### Calculated values for lithium interstitials: gap between filled and empty levels, maximum atomic spin moment, defect formation energy and maximum shift of a host atom

The table that follows gives calculated values of gap between filled and empty levels, maximum atomic spin moment, defect formation energy and maximum shift of a host atom for 8 lithium interstitials. All calculations were run in the unnamed plane-wave code with r2SCAN.

```
crystal     crystal structure                             defect  gap between filled and empty levels (eV)  max. spin moment of an atom (μB)  defect formation energy (eV)  max. shift of a host atom (Å)
MnMoO4                   P2/c  Li interstitial, cell of 25 atoms                                     0.000                             2.472                         -1.67                           0.14
LiLa2FeO6                 R-3  Li interstitial, cell of 41 atoms                                     0.000                             2.417                         -0.11                           0.52
Ti2AlCuO6                  R3  Li interstitial, cell of 41 atoms                                     0.206                             0.425                          0.09                           0.37
La2Ti2O7                Fd-3m  Li interstitial, cell of 45 atoms                                     0.000                             0.382                          0.28                           0.17
YScSi2O7                   C2  Li interstitial, cell of 34 atoms                                     0.000                             0.357                          1.50                           0.36
Y2Ti2O7                 Fd-3m  Li interstitial, cell of 45 atoms                                     0.390                             0.182                          0.34                           0.22
BaAl2Se2S2               Cccm  Li interstitial, cell of 43 atoms                                     0.362                             0.098                          0.85                           0.12
Y2O3                     R-3c  Li interstitial, cell of 31 atoms                                     0.816                             0.078                          2.05                           0.34
```

A mean gap between filled and empty levels of 0.402 eV holds for the 3 crystals that contain yttrium, and one of 0.114 eV for all other entries. Where the gap between filled and empty levels is larger, the maximum atomic spin moment is usually smaller. Counter to this trend, the gap between filled and empty levels of the Li interstitial in Ti2AlCuO6 (0.206 eV) is larger than that of the Li interstitial in YScSi2O7 (0.000 eV), and yet the maximum atomic spin moment of the Li interstitial in Ti2AlCuO6 (0.425 μB) is larger than that of the Li interstitial in YScSi2O7 (0.357 μB).

Defect energies in this section are for neutral defects, with atoms exchanged with the pure elements.